The table covers 6 films that contain silicon. Its columns give the minimum direct gap, ionisation energy and surface energy relative to the bulk and H2, as calculated with r2SCAN in the unnamed plane-wave code.

| crystal | crystal structure | film | minimum direct gap (eV) | ionisation energy (eV) | surface energy against bulk and H2 (J/m²) |
|---|---|---|---|---|---|
| SiSn(010) | Cm | 6.3 Å, H-capped | 1.5 | 4.8 | 0.23 |
| SiGe2Sn(100) | Pmn2_1 | 6.2 Å, H-capped | 1.6 | 4.8 | 0.29 |
| SiGe(110) | zinc blende | 9.9 Å, H-capped | 1.3 | 4.6 | 0.24 |
| Si3Sn(010) | Fmm2 | 19.3 Å, H-capped | 0.7 | 4.4 | 0.32 |
| Si2Sn(101) | I4_1/amd | 4.0 Å, H-capped | 1.5 | 4.9 | 0.21 |
| SiC(10-10) | P6_3mc | 8.0 Å, H-capped | 3.1 | 5.2 | −0.01 |

The smallest minimum direct gap is found for Si3Sn(010), with 0.7 eV. The largest is found for SiC(10-10), with 3.1 eV. Most crystals with a higher ionisation energy also show a larger minimum direct gap. Si2Sn(101) goes against this tendency when set beside SiGe2Sn(100). Its ionisation energy is higher (4.9 eV against 4.8 eV). Its minimum direct gap is smaller (1.5 eV against 1.6 eV).